# Computed effective hole mass and band gap for crystals that contain sulfur

Using LDA (VWN) in FLEUR MaX-R8.1, we calculated the effective hole mass and band gap of 6 crystals that contain sulfur, and the results are collected in the table below. Before any of these values were calculated, the structures were relaxed using PBEsol. The mean atomic mass needs no calculation of this kind, as it follows from the formula alone.

| crystal | hole mass (mₑ) | mean atomic mass (u) | band gap (eV) |
|---|---|---|---|
| BeCd2S3 (P3m1) | 0.381 | 55 | 1.38 |
| ZnBeS2 (P3m1) | 0.538 | 35 | 2.89 |
| CdPbSeS (R3m) | 0.417 | 108 | 0.44 |
| BeS (wurtzite) | 0.572 | 21 | 3.41 |
| CdPb3S4 (R-3m) | 0.282 | 108 | 0.48 |
| LiCrS2 (C2/m) | 1.344 | 31 | 0.49 |

The band gap spans the range from 0.44 eV for CdPbSeS to 3.41 eV for BeS. As a loose trend, the band gap is smaller in those crystals whose mean atomic mass is higher. One pair that breaks the pattern is BeCd2S3 and LiCrS2. Although BeCd2S3 has a higher mean atomic mass (55 u, compared with 31 u for LiCrS2), its band gap is larger (1.38 eV, compared with 0.49 eV).